## Films with (001) faces, with calculated net spin moment per atom and surface energy

For 17 films with (001) faces, the net spin moment per atom and surface energy given here were computed at the PBEsol level using Quantum ESPRESSO 7.5.

| crystal | crystal structure | film | net moment per atom (μB) | surface energy (J/m²) |
|---|---|---|---|---|
| MnO(001) | rock salt | 8.7 Å | 2.36 | 0.62 |
| CoF2(001) | rutile | 4.8 Å | 1.00 | 0.82 |
| MnAl2ReSn2(001) | P-4m2 | 18.3 Å | 0.47 | 1.05 |
| MnGa(001) | P2_13 | 9.4 Å | 1.30 | 1.51 |
| NiAu(001) | C2/m | 17.1 Å | 0.23 | 1.58 |
| MnAs(001) | Pnma | 8.9 Å | 1.05 | 1.60 |
| YCrO3(001) | Pnma | 10.4 Å | 0.60 | 1.65 |
| Fe2CoNi(001) | Cmcm | 4.0 Å | 2.02 | 2.32 |
| MnSi(001) | P2_13 | 8.9 Å | 0.76 | 2.45 |
| MnFe2Ni3(001) | P2/m | 12.2 Å | 1.67 | 2.51 |
| FeCo3(001) | C2/c | 4.0 Å | 1.90 | 2.53 |
| Ni(001) | fcc | 8.7 Å | 0.70 | 2.67 |
| Co2Pd(001) | Immm | 7.9 Å | 1.38 | 2.84 |
| Co2NiCu2(001) | Immm | 12.4 Å | 0.79 | 3.22 |
| Mn2Co(001) | Fmmm | 12.0 Å | 1.63 | 3.29 |
| FeB(001) | Pnma | 7.9 Å | 0.82 | 3.30 |
| CoNi(001) | Pmmn | 17.1 Å | 1.23 | 3.50 |

The net spin moments per atom and surface energies listed here do not follow each other in any evident way. The 4 crystals that contain iron have a mean net spin moment per atom of 1.60 μB, compared with 1.04 μB for the others.